**Crystals of two elements compared by densities**

I calculated the densities for 15 crystals of two elements with PBEsol, using GPAW, and put the results in the table below. The values for mean atomic mass follow from the formula alone and weren't calculated.

| crystal | mean atomic mass (u) | density (g/cm³) |
|---|---|---|
| YN (rock salt) | 51.46 | 6.0 |
| MnS (rock salt) | 43.50 | 4.8 |
| Ta3Ru (Fm-3m) | 160.98 | 16.4 |
| NbRu (CsCl type) | 96.99 | 10.4 |
| SiO2 (R32) | 20.03 | 2.0 |
| WB2 (P6/mmm) | 68.49 | 13.1 |
| MgB2 (P6/mmm) | 15.31 | 2.7 |
| ZrC (NiAs type) | 51.62 | 6.8 |
| NbC (rock salt) | 52.46 | 8.0 |
| ScGe (Cmcm) | 58.79 | 5.2 |
| AgBr (rock salt) | 93.89 | 6.8 |
| GaP (zinc blende) | 50.35 | 4.3 |
| Mo2C (P-3m1) | 67.97 | 9.2 |
| TaS2 (P6_3/mmc) | 81.69 | 7.2 |
| InBi (P4/nmm) | 161.90 | 9.3 |

Crystals with a higher mean atomic mass mostly have a higher density as well, though not in every case. One exception is AgBr compared with Mo2C: the mean atomic mass of AgBr is higher (93.89 u against 67.97 u), but its density is lower, at 6.8 g/cm³ against 9.2 g/cm³. For AgBr the atoms are heavier than for Mo2C, but the volume per atom is larger as well (22.9 Å³ against 12.2 Å³). Density is the ratio of mass to volume, and here the volume wins, so AgBr ends up less dense. Ta3Ru and InBi have nearly the same mean atomic mass (160.98 u and 161.90 u), but clearly different values of density: 16.4 g/cm³ and 9.3 g/cm³.